The table lists Drude plasma energy and product of resistivity and mean free path for 9 crystals that contain indium, calculated with r2SCAN in the unnamed code.

```
crystal    structure  Drude plasma energy (eV)  resistivity × mean free path (×10⁻¹⁶ Ω m²)
InAu3           Pmm2                       7.7                                       10.81
InAgAu2Sb       P3m1                       6.2                                       12.62
In2Co         P4/mmm                       5.2                                       10.86
InNi2Au       P4/mmm                       3.6                                       22.51
In2Rh         P4/mmm                       6.1                                       11.27
InCuPd2        P-6m2                       5.7                                       11.42
In2Ir         P4/mmm                       5.2                                       16.64
InCuSn2        P-6m2                       7.9                                        9.73
GaIn2       fluorite                       8.6                                        8.62
```

Drude plasma energy ranges from 3.6 eV for InNi2Au to 8.6 eV for GaIn2. The Drude plasma energy and the product of resistivity and mean free path tend to move in opposite directions: a higher Drude plasma energy mostly comes with a smaller product of resistivity and mean free path. Compare InAgAu2Sb and In2Co: the Drude plasma energy is higher for InAgAu2Sb (6.2 eV, against 5.2 eV), but the product of resistivity and mean free path is larger (12.62 ×10⁻¹⁶ Ω m², against 10.86 ×10⁻¹⁶ Ω m²).